**Transverse speed of sound, shear modulus and formation energy in a set of crystals that contain arsenic**

Here we look at 13 crystals that contain arsenic. Their transverse speed of sound, shear modulus and formation energy were calculated with PET-OMAD-S+D3(BJ), using UPET, and are given in the table.

```json
[
  {"crystal": "Al4B4SbAsP6 (Imm2)", "transverse speed of sound (km/s)": 4.0, "shear modulus (GPa)": 53, "formation energy (eV/atom)": -0.10},
  {"crystal": "Al5As2P3 (I-4m2)", "transverse speed of sound (km/s)": 3.6, "shear modulus (GPa)": 39, "formation energy (eV/atom)": -0.45},
  {"crystal": "Al5GaAs2P4 (Cm)", "transverse speed of sound (km/s)": 3.5, "shear modulus (GPa)": 39, "formation energy (eV/atom)": -0.43},
  {"crystal": "Al3GaAs2P2 (Pm)", "transverse speed of sound (km/s)": 3.3, "shear modulus (GPa)": 39, "formation energy (eV/atom)": -0.40},
  {"crystal": "NaLi2As (Heusler)", "transverse speed of sound (km/s)": 3.2, "shear modulus (GPa)": 32, "formation energy (eV/atom)": -0.68},
  {"crystal": "Ir2SbAsS2 (P2_1)", "transverse speed of sound (km/s)": 3.0, "shear modulus (GPa)": 96, "formation energy (eV/atom)": -0.64},
  {"crystal": "Al5In3As4P4 (P1)", "transverse speed of sound (km/s)": 2.8, "shear modulus (GPa)": 33, "formation energy (eV/atom)": -0.31},
  {"crystal": "ZrRhAs (half-Heusler)", "transverse speed of sound (km/s)": 2.8, "shear modulus (GPa)": 65, "formation energy (eV/atom)": -1.02},
  {"crystal": "Ga4As3P (Amm2)", "transverse speed of sound (km/s)": 2.8, "shear modulus (GPa)": 39, "formation energy (eV/atom)": -0.29},
  {"crystal": "Al5Ga2In3As10 (Pm)", "transverse speed of sound (km/s)": 2.6, "shear modulus (GPa)": 31, "formation energy (eV/atom)": -0.26},
  {"crystal": "Ga4In4As7P (Pm)", "transverse speed of sound (km/s)": 2.3, "shear modulus (GPa)": 30, "formation energy (eV/atom)": -0.19},
  {"crystal": "Al2In4B2Sb3As5 (Pm)", "transverse speed of sound (km/s)": 2.3, "shear modulus (GPa)": 29, "formation energy (eV/atom)": 0.08},
  {"crystal": "In6SbAs2P3 (P31m)", "transverse speed of sound (km/s)": 2.1, "shear modulus (GPa)": 24, "formation energy (eV/atom)": -0.09}
]
```

When we compare the transverse speed of sound with the shear modulus, we see that a higher transverse speed of sound usually comes with a higher shear modulus. Al5As2P3 and Ir2SbAsS2 depart from this pattern. The transverse speed of sound is higher for Al5As2P3 (3.6 km/s) than for Ir2SbAsS2 (3.0 km/s), yet the shear modulus of Al5As2P3, at 39 GPa, is lower than the 96 GPa found for Ir2SbAsS2. Al5GaAs2P4 and ZrRhAs also break the pattern: Al5GaAs2P4 has the higher transverse speed of sound (3.5 km/s against 2.8 km/s), yet its shear modulus of 39 GPa is lower than the 65 GPa of ZrRhAs. We split the table into the 5 crystals that contain indium and the others. The mean transverse speed of sound is 2.4 km/s for the first group and 3.3 km/s for the second. Of all the crystals in the table, Al4B4SbAsP6 has the highest transverse speed of sound (4.0 km/s) and In6SbAs2P3 the lowest (2.1 km/s).